# Minimum optical phonon frequency, elastic constant C13 and volume per atom for crystals that contain copper

This table holds 13 crystals that contain copper. Its columns give the minimum optical phonon frequency, elastic constant C13 and volume per atom. All values came from PET-OMAD-S calculations in UPET.

```
crystal           min. optical phonon at Γ (cm⁻¹)  C13 (GPa)  volume per atom (Å³)
NbCu (P4/mmm)                              170.86     120.02                  14.5
Al2NiCu (P4/mmm)                           150.61     125.54                  12.3
CuAgAuSn (P3m1)                             96.33      77.84                  19.1
Cu2Ir (P-3m1)                               93.65     120.00                  12.5
CaCu5 (P6/mmm)                              90.28      71.58                  14.5
InCuAgPd (P3m1)                             64.06     100.55                  16.2
InCuAg2 (P3m1)                              53.54      79.79                  16.9
MgCu2SeS2 (P3m1)                            46.66      53.19                  19.4
CuAgSe (P4/nmm)                             46.11      73.85                  16.8
Ba2CuBrO2 (R-3m)                            40.61      29.97                  25.5
Al2CuAg (R3m)                               40.22      67.48                  15.0
Cu4TeSeS2 (R3m)                             34.15      68.61                  19.1
Cu2AgPt (P4/mmm)                           -27.17     153.76                  13.5
```

Cu2AgPt had the highest elastic constant C13 in the table, 153.76 GPa. Ba2CuBrO2 had the lowest, 29.97 GPa. Elastic constant C13 and volume per atom tended to move in opposite directions. A higher elastic constant C13 usually came with a smaller volume per atom. An exception appeared with CuAgAuSn. Its elastic constant C13 of 77.84 GPa exceeded the 67.48 GPa of Al2CuAg. Its volume per atom of 19.1 Å³ was nonetheless larger than that of Al2CuAg, which was 15.0 Å³. The table listed imaginary frequencies as negative numbers. So each negative entry pointed to an instability. The structure was not stable in this form.